The table lists the band gaps of 17 crystals that contain indium, calculated with r2SCAN+D4 in VASP 6.6.1. The geometries were taken from an earlier relaxation with r2SCAN+D3(BJ). The column with the mean atomic mass follows from the formula alone.

| crystal | band gap (eV) | mean atomic mass (u) |
|---|---|---|
| In2Te3 (C2/m) | 0.00 | 122.49 |
| In2PTe (Imma) | 0.00 | 97.05 |
| InSbTe3 (P2/m) | 0.00 | 123.88 |
| In2Se3 (P-3m1) | 0.29 | 93.31 |
| AlIn7Te8 (Cm) | 0.71 | 115.72 |
| InSe (P-6m2) | 0.82 | 96.90 |
| In4Se3S (P3m1) | 0.94 | 91.03 |
| Ga4In4Se7S (P3m1) | 0.96 | 82.69 |
| MgIn2S4 (P6_3mc) | 0.97 | 54.60 |
| In4Se3S (C2/m) | 0.97 | 91.03 |
| AlIn7Se8 (Cm) | 1.04 | 91.41 |
| InSe (C2/m) | 1.34 | 96.90 |
| In4Se3S (P1) | 1.41 | 91.03 |
| AlIn7S8 (Cm) | 1.49 | 67.95 |
| In2SeS (Cm) | 1.50 | 85.17 |
| InS (C2/m) | 1.52 | 73.44 |
| AlInSe2 (Cm) | 1.57 | 74.94 |

Along AlIn7S8 1.49 eV, AlIn7Se8 1.04 eV, AlIn7Te8 0.71 eV, where a single element moves down its group, the band gap drops at each step. In general, the band gap is smaller where the mean atomic mass is higher. In2SeS and MgIn2S4 run against this tendency. The mean atomic mass is 85.17 u for In2SeS and 54.60 u for MgIn2S4, but the band gap of In2SeS, 1.50 eV, is larger than that of MgIn2S4, 0.97 eV. Averaged over the 4 crystals that contain tellurium, the band gap is 0.18 eV, compared with 1.14 eV for the rest.